This table summarises the elastic constant C33, mean nearest-neighbour distance, bulk modulus and shear modulus of 13 crystals that contain magnesium. Each value comes from a SevenNet-l3i5 calculation run in SevenNet 0.13.0.

```
crystal	C33 (GPa)	mean nearest-neighbour distance (Å)	bulk modulus (GPa)	shear modulus (GPa)
Mg3BN3 (P4/mmm)	282	1.7697	109.7	50
Mg3GaInO6 (R3m)	204	1.9939	127.6	51
Mg2Zn3O5 (R3m)	217	1.9979	125.4	42
MgScGa3CdO8 (R3m)	263	2.0368	150.8	55
Mg8ZnCdO10 (R-3m)	292	2.1399	146.3	84
MgZn2S3 (P3m1)	114	2.3724	64.7	25
Mg6TeS5 (P3m1)	83	2.4903	50.6	18
Mg2Zn3TeSe4 (R3m)	84	2.5379	46.6	18
Mg2ZnCdS4 (P4/mmm)	115	2.6465	75.2	35
Mg3ZnSe4 (P4/mmm)	106	2.7161	66.7	33
Mg4Te2SeS (P4/mmm)	64	2.7488	50.7	28
MgTe (wurtzite)	49	2.8181	31.4	11
CaMg2Bi2 (P-3m1)	56	3.0225	35.4	13
```

CaMg2Bi2 tops the table for mean nearest-neighbour distance with 3.0225 Å, while Mg3BN3 comes last with 1.7697 Å. The elastic constant C33 and the mean nearest-neighbour distance broadly move in opposite directions: crystals with a higher elastic constant C33 mostly show a smaller mean nearest-neighbour distance. Compare Mg8ZnCdO10 with Mg3GaInO6: the former has the higher elastic constant C33, at 292 GPa against 204 GPa, but its mean nearest-neighbour distance of 2.1399 Å is larger than the 1.9939 Å of Mg3GaInO6.